Here are 10 sheets that contain gallium, each with its energy above the bulk, band gap and effective electron mass as calculated by PBE+D3(BJ). The calculations were run in VASP.

```
crystal                form  energy above the bulk (J/m²)  band gap (eV)  electron mass (mₑ)
Ga2Sb4Te3Se6   single layer                         0.422            0.7                0.42
GaB3AsN3       single layer                         0.418            0.4                0.63
GaInSe3        single layer                         0.369            0.5                0.15
GaIn5Te2Se4        2 layers                         0.323            0.8                0.14
AlGaIn2Te2Se2      2 layers                         0.321            0.8                0.18
Ga3Se2S        single layer                         0.308            2.1                0.19
GaSe               2 layers                         0.306            1.5                0.14
Ga3InSe4       single layer                         0.296            1.8                0.16
Ga2InSe2S      single layer                         0.293            1.9                0.20
GaIn3Te2Se2    single layer                         0.281            1.2                0.18
```

In this table, the effective electron mass and the energy above the bulk show no clear relation to each other. If we separate the 6 crystals that contain indium from the rest, the mean effective electron mass comes to 0.17 mₑ for that group and 0.34 mₑ for the others.